## Computed band gaps, crystals of space group Imm2

The table lists the band gaps of 10 crystals of space group Imm2, calculated with G0W0@r2SCAN in VASP. Structural relaxation was done separately, with r2SCAN, prior to these calculations. Unlike the other columns, the mean atomic mass is fixed by the formula alone.

| crystal | band gap (eV) | mean atomic mass (u) |
|---|---|---|
| GaIn4Sb2P3 | 0.479 | 86.54 |
| GaIn4As2P3 | 0.971 | 77.18 |
| Al2Ga3Sb5 | 1.399 | 87.19 |
| Al2Ga3As5 | 1.948 | 63.77 |
| Al3In2As4P | 1.966 | 64.12 |
| Al3Ga2As4P | 2.088 | 55.11 |
| Al2Ga3P5 | 2.286 | 41.80 |
| Al2Ga3N5 | 3.968 | 33.32 |
| AlGa2N3 | 4.051 | 34.74 |
| AlB2N3 | 4.643 | 15.10 |

Sorting by mean atomic mass shows a tendency: a higher mean atomic mass is usually paired with a smaller band gap. Compare Al2Ga3Sb5 and GaIn4Sb2P3. The mean atomic mass is 87.19 u for Al2Ga3Sb5 and 86.54 u for GaIn4Sb2P3, and the band gap is 1.399 eV for Al2Ga3Sb5 and 0.479 eV for GaIn4Sb2P3. The crystal with the higher mean atomic mass thus has the larger band gap, against the tendency. Of all entries, AlB2N3 has the largest band gap (4.643 eV). The smallest belongs to GaIn4Sb2P3 (0.479 eV). The 3 crystals that contain nitrogen have a mean band gap of 4.221 eV. The others average 1.591 eV. The series Al2Ga3N5 3.968 eV, Al2Ga3P5 2.286 eV, Al2Ga3As5 1.948 eV, Al2Ga3Sb5 1.399 eV replaces one element by the next one down its group. The band gap decreases at every step.

Caveat: these results do not establish that every crystal here can be made. Some exist only on paper.